## Calculated volume per atom and density of crystals of space group P4/mmm that contain rubidium

Using VASP with PBE, the volume per atom and density were calculated for 17 crystals of space group P4/mmm that contain rubidium, and the results are collected below. The mean atomic mass is not a calculated result but follows directly from the chemical formula.

```
crystal   mean atomic mass (u)  volume per atom (Å³)  density (g/cm³)
RbNa2                     43.8                  56.1             1.30
Rb                        85.5                 104.9             1.35
RbNa                      54.2                  61.8             1.46
RbAl2                     46.5                  43.7             1.77
Rb2Si2S                   51.8                  43.5             1.98
RbCl2                     52.1                  35.3             2.46
RbY2S2                    65.5                  43.8             2.48
RbSrSi2                   57.3                  35.5             2.68
RbZn                      75.4                  42.6             2.94
RbGeN                     57.4                  30.4             3.13
Rb4ZnSb2                  93.0                  48.1             3.21
RbCuS2                    53.3                  26.9             3.28
RbHoBr4                   95.0                  46.3             3.41
RbAgBr2                   88.3                  33.7             4.35
RbZrBr2                   84.1                  27.1             5.16
Rb2Ir                    121.1                  38.5             5.21
RbRuB2                    52.0                  14.5             5.96
```

- As a rule, though not without exception, the crystals with a larger volume per atom show a lower density.
- The tendency does not hold for RbHoBr4 compared with RbCl2. Although the volume per atom of RbHoBr4 is larger, 46.3 Å³ as opposed to 35.3 Å³, its density of 3.41 g/cm³ is higher than the 2.46 g/cm³ of RbCl2.
- In comparison with RbCl2, the crystal RbHoBr4 has more volume per atom yet a higher density. The reason is the mean atomic mass: 95.0 u for RbHoBr4 and 52.1 u for RbCl2.
- With volume per atom values of 26.9 Å³ and 27.1 Å³, RbCuS2 and RbZrBr2 are close in this respect. Their density, however, is 3.28 g/cm³ and 5.16 g/cm³ respectively.
- Among the crystals listed, RbRuB2 has the highest density (5.96 g/cm³) and RbNa2 the lowest (1.30 g/cm³).